For 8 point defects in crystals that contain indium, the density of states near the Fermi level and defect formation energy were calculated with LDA using SIESTA 5.4.2 and are given below.

```
crystal,crystal structure,defect,DOS within 0.4 eV of the Fermi level (states/eV per atom),defect formation energy (eV)
KIn9Ni2,P6/mmm,"Ni vacancy, cell of 23 atoms",0.36,0.6
InN,rock salt,"H interstitial, cell of 33 atoms",0.05,0.7
Ti4AlInC2,P-6m2,"In vacancy, cell of 31 atoms",0.48,2.6
LiInO,P4/mmm,"In vacancy, cell of 23 atoms",0.20,1.4
InBP2,R3m,"P interstitial, cell of 29 atoms",0.13,-0.2
Ti2InAg,P4mm,"Ag-on-In antisite, cell of 32 atoms",0.86,-0.4
In2Au2BiSb,P-4m2,"In vacancy (site 1 of 2), cell of 23 atoms",0.40,1.4
AlIn2SbP2,P-3m1,"In vacancy, cell of 23 atoms",0.39,0.9
```

Within this set, the density of states near the Fermi level gives no clear indication of the defect formation energy. Among the crystals listed, the In vacancy in Ti4AlInC2 has the highest defect formation energy, at 2.6 eV, and the Ag-on-In antisite in Ti2InAg the lowest, at -0.4 eV.